**Computed maximum gap near the Fermi level, maximum shift of a host atom and outward shift of the neighbours across point defects in crystals that contain gallium**

This page gives calculated maximum gap near the Fermi level, maximum shift of a host atom and outward shift of the neighbours for 6 point defects in crystals that contain gallium. The calculations were done in the unnamed code at the PBEsol level.

| crystal | crystal structure | defect | max. gap near the Fermi level (eV) | max. shift of a host atom (Å) | mean outward shift of neighbours (Å) |
|---|---|---|---|---|---|
| Ga6SbAsP4 | C222 | As-on-P antisite (site 2 of 2), cell of 48 atoms | 0.732 | 0.1 | 0.068 |
| Ba2NbGaO6 | P4/mmm | Nb-on-Ga antisite, cell of 40 atoms | 1.399 | 0.1 | -0.041 |
| Li3AlGa2O6 | Cm | O vacancy (site 3 of 4), cell of 35 atoms | 1.593 | 0.2 | -0.034 |
| AlGaInSb3 | Cm | Ga-on-In antisite, cell of 36 atoms | 0.223 | 0.1 | -0.127 |
| Mg2Al3GaO8 | Cm | Al vacancy (4-fold site), cell of 55 atoms | 4.219 | 0.3 | 0.287 |
| Sc2AlGaN4 | I-4 | Al vacancy, cell of 31 atoms | 2.129 | 0.5 | 0.497 |

Of all crystals in the table, the Al vacancy in Sc2AlGaN4 has the largest outward shift of the neighbours (0.497 Å) and the Ga-on-In antisite in AlGaInSb3 the smallest outward shift of the neighbours (-0.127 Å). On the whole, the outward shift of the neighbours and the maximum shift of a host atom go up together: a larger outward shift of the neighbours tends to come with a larger maximum shift of a host atom. The As-on-P antisite in Ga6SbAsP4 and the O vacancy in Li3AlGa2O6 go the other way. Although the outward shift of the neighbours of the As-on-P antisite in Ga6SbAsP4 (0.068 Å) is larger than that of the O vacancy in Li3AlGa2O6 (-0.034 Å), the maximum shift of a host atom of the As-on-P antisite in Ga6SbAsP4 (0.1 Å) is smaller than that of the O vacancy in Li3AlGa2O6 (0.2 Å).